Computed mean nearest-neighbour distance and density for a set of crystals that contain boron

The table below lists the mean nearest-neighbour distance and density of 8 crystals that contain boron, calculated with PBEsol in Quantum ESPRESSO. Calculations of this kind do not establish whether all of these crystals can be made, and some of them exist only on paper.

```
crystal,mean nearest-neighbour distance (Å),density (g/cm³)
YScB2O6 (R-3),1.5450,3.864
LaBC (I4mm),1.8054,4.983
B7Sb2N5 (I-4m2),1.7224,5.019
In2BSb2P (I-4m2),2.4558,5.598
BaLaCuBO5 (P4bm),1.8523,6.232
Zr6SiSnB (P-62m),2.7102,6.769
RuB2 (Fddd),2.0173,7.759
HfNbB4 (Pmmm),2.0126,9.259
```

With a mean nearest-neighbour distance of 2.7102 Å, Zr6SiSnB stands at the top of the set. YScB2O6 stands at the bottom, with 1.5450 Å. In the majority of cases, the crystals of larger mean nearest-neighbour distance are also those of higher density. An exception is In2BSb2P. Its mean nearest-neighbour distance (2.4558 Å) is larger than that of HfNbB4 (2.0126 Å), yet its density, 5.598 g/cm³, is lower than the 9.259 g/cm³ of HfNbB4.